For 6 crystals of three elements, the formation energy, Fermi velocity and volume per atom were obtained from PBE calculations carried out with VASP, and the results are collected in the following table. The column for mean atomic mass follows from the formula of each crystal and does not depend on the calculations.

| crystal | formation energy (eV/atom) | mean atomic mass (u) | mean Fermi velocity (×10⁵ m/s) | volume per atom (Å³) |
|---|---|---|---|---|
| B2SbN (R3m) | 0.78 | 39.3 | 4.15 | 12.29 |
| Sc2AlGa (Cmmm) | −0.51 | 46.7 | 3.15 | 19.20 |
| TiVSi (half-Heusler) | 0.41 | 42.3 | 3.27 | 18.04 |
| MnAlGa2 (Heusler) | 0.15 | 55.3 | 6.29 | 16.49 |
| TiNbGe2 (Pmm2) | −0.34 | 71.5 | 5.13 | 16.71 |
| Mg2ZnPd (Heusler) | −0.42 | 55.1 | 11.12 | 16.84 |

A higher formation energy is usually accompanied by a smaller volume per atom in this table. Not every pair follows the trend. TiVSi, whose formation energy is higher than that of TiNbGe2 (0.41 eV/atom versus −0.34 eV/atom), has a volume per atom of 18.04 Å³, which is larger than the 16.71 Å³ found for TiNbGe2.